The table below lists the Poisson's ratio and mean nearest-neighbour distance of 6 crystals that contain zirconium. I calculate all values with SevenNet-l3i5 in SevenNet 0.13.0.

<table>
<tr><th>crystal</th><th>Poisson's ratio</th><th>mean nearest-neighbour distance (Å)</th></tr>
<tr><td>SrZrAg2Te4 (Cmm2)</td><td>0.272</td><td>2.84</td></tr>
<tr><td>ZrHfN2 (P4/nmm)</td><td>0.293</td><td>2.24</td></tr>
<tr><td>BaZr2PbO6 (Pmm2)</td><td>0.287</td><td>2.21</td></tr>
<tr><td>Zr2NbO6 (Immm)</td><td>0.365</td><td>2.20</td></tr>
<tr><td>Sr2ZrTiO6 (Amm2)</td><td>0.365</td><td>2.08</td></tr>
<tr><td>ZrHfTiGeO8 (I-4)</td><td>0.407</td><td>1.88</td></tr>
</table>

Of all the crystals here, ZrHfTiGeO8 comes out with the highest Poisson's ratio (0.407), while SrZrAg2Te4 has the lowest (0.272). As a rule, though not a strict one, a crystal with a larger mean nearest-neighbour distance has a lower Poisson's ratio. Compare ZrHfN2 with BaZr2PbO6. The mean nearest-neighbour distance is 2.24 Å for ZrHfN2 and 2.21 Å for BaZr2PbO6. The Poisson's ratio is 0.293 and 0.287. So ZrHfN2 has the larger mean nearest-neighbour distance and yet the higher Poisson's ratio. BaZr2PbO6 and Zr2NbO6 have nearly the same mean nearest-neighbour distance, 2.21 Å and 2.20 Å, but their Poisson's ratio differs clearly: 0.287 against 0.365.